# Outward shift of the neighbours, maximum shift of a host atom and defect formation energy of point defects in crystals that contain phosphorus

For each of 6 point defects in crystals that contain phosphorus the table gives outward shift of the neighbours, maximum shift of a host atom and defect formation energy from PBE calculations run in VASP 6.6.1.

| crystal | crystal structure | defect | mean outward shift of neighbours (Å) | max. shift of a host atom (Å) | defect formation energy (eV) |
|---|---|---|---|---|---|
| Al2In3P5 | Imm2 | Al vacancy, cell of 29 atoms | −0.06 | 0.316 | 4.8 |
| B6P | R-3m | B vacancy (next to 6 B), cell of 27 atoms | 0.04 | 0.251 | 4.5 |
| LiPSe2 | Cc | P vacancy, +2.4% biaxial strain in the (100) plane, cell of 31 atoms | −0.42 | 1.765 | 1.0 |
| TaNbP2 | Imm2 | P vacancy (next to 4 Nb and 2 Ta), −2% biaxial strain in the (001) plane, cell of 35 atoms | 0.00 | 0.041 | 3.9 |
| Si2AsP | – | P-on-As antisite (site 2 of 3), sheet, cell of 36 atoms | −0.02 | 0.048 | −0.2 |
| In4Sb3P | Pmm2 | In-on-P antisite, cell of 32 atoms | 0.19 | 0.294 | 1.3 |

Of all entries, the Al vacancy in Al2In3P5 reaches the highest defect formation energy, 4.8 eV, while the P-on-As antisite in Si2AsP has the lowest defect formation energy, −0.2 eV. Here the defect formation energy gives no clear indication of the outward shift of the neighbours. The energies refer to neutral defects and to atoms taken from or returned to the pure elements.